This memo reports density, formation energy and volume per atom for 9 crystals that contain niobium. All values come from OFR2 calculations in VASP 6.6.1.

| crystal | structure | density (g/cm³) | formation energy (eV/atom) | volume per atom (Å³) |
|---|---|---|---|---|
| Ta5Nb | R-3m | 15.079 | 0.1198 | 18.311 |
| Nb3Sn | Pm-3n | 9.016 | −0.2111 | 18.299 |
| TaNb5 | F-43m | 9.765 | 0.1368 | 18.294 |
| Nb3Sb | Pm-3n | 9.198 | −0.3326 | 18.075 |
| Nb6AlSb | Pm-3 | 8.315 | −0.2575 | 17.629 |
| Nb2CrMo3 | R-3m | 9.077 | 0.0940 | 16.027 |
| NbGe2 | P6_222 | 8.279 | −0.3455 | 15.924 |
| TiNb3Al12 | Im-3m | 4.361 | −0.3169 | 15.477 |
| Nb4Co4Si3Ge | P-43m | 7.243 | −0.6554 | 14.600 |

The volume per atom ranges from 14.600 Å³ for Nb4Co4Si3Ge up to 18.311 Å³ for Ta5Nb. The volume per atom and the density mostly increase together across the table. One exception is Nb3Sn compared with Nb3Sb. Its volume per atom is larger (18.299 Å³ against 18.075 Å³), while its density is lower (9.016 g/cm³ against 9.198 g/cm³). We compute density as mean atomic mass over volume per atom. For mass in u and volume in Å³, the factor 1.6605 converts the result to g/cm³. Ta5Nb and TaNb5 have nearly the same volume per atom, 18.311 Å³ and 18.294 Å³, but clearly different densities, 15.079 g/cm³ and 9.765 g/cm³.